Crystals that contain indium: calculated phonon-limited hole mobility at 300 K and Young's modulus

For 14 crystals that contain indium, the phonon-limited hole mobility at 300 K and Young's modulus listed in the table are results of calculations carried out with Quantum ESPRESSO at the PBEsol level. The mobility also draws on other calculations: HSE06 bands from VASP, and GGA electron–phonon couplings from Quantum ESPRESSO.

```json
[
  {"crystal": "InAgO2", "structure": "R-3m", "hole mobility at 300 K (cm²/(V s))": 17.26, "Young's modulus (GPa)": 87.4},
  {"crystal": "Al2InN3", "structure": "P3m1", "hole mobility at 300 K (cm²/(V s))": 26.28, "Young's modulus (GPa)": 219.2},
  {"crystal": "Ga2InN3", "structure": "P3m1", "hole mobility at 300 K (cm²/(V s))": 47.91, "Young's modulus (GPa)": 204.6},
  {"crystal": "Sc2InN3", "structure": "I-4m2", "hole mobility at 300 K (cm²/(V s))": 62.04, "Young's modulus (GPa)": 122.9},
  {"crystal": "InO", "structure": "I4/mmm", "hole mobility at 300 K (cm²/(V s))": 75.22, "Young's modulus (GPa)": 67.1},
  {"crystal": "Ga2InN3", "structure": "I-4m2", "hole mobility at 300 K (cm²/(V s))": 99.69, "Young's modulus (GPa)": 210.6},
  {"crystal": "GaInN2", "structure": "P-4m2", "hole mobility at 300 K (cm²/(V s))": 121.43, "Young's modulus (GPa)": 189.9},
  {"crystal": "YSc2InN4", "structure": "P2/m", "hole mobility at 300 K (cm²/(V s))": 123.00, "Young's modulus (GPa)": 308.5},
  {"crystal": "AlInP2", "structure": "R3m", "hole mobility at 300 K (cm²/(V s))": 167.80, "Young's modulus (GPa)": 97.8},
  {"crystal": "Al2InBN4", "structure": "P-42m", "hole mobility at 300 K (cm²/(V s))": 195.01, "Young's modulus (GPa)": 297.0},
  {"crystal": "AlInAs2", "structure": "R3m", "hole mobility at 300 K (cm²/(V s))": 242.35, "Young's modulus (GPa)": 82.4},
  {"crystal": "GaInP2", "structure": "P-4m2", "hole mobility at 300 K (cm²/(V s))": 245.89, "Young's modulus (GPa)": 103.2},
  {"crystal": "AlInAs2", "structure": "P-4m2", "hole mobility at 300 K (cm²/(V s))": 331.35, "Young's modulus (GPa)": 82.8},
  {"crystal": "InBSbP", "structure": "R3m", "hole mobility at 300 K (cm²/(V s))": 896.10, "Young's modulus (GPa)": 116.1}
]
```

The phonon-limited hole mobility at 300 K spans the range from 17.26 cm²/(V s) for InAgO2 to 896.10 cm²/(V s) for InBSbP. Within this table, the Young's modulus and the phonon-limited hole mobility at 300 K show no clear relation to each other. Those 3 crystals in the table that contain phosphorus show a mean phonon-limited hole mobility at 300 K of 436.60 cm²/(V s), the rest one of 121.96 cm²/(V s).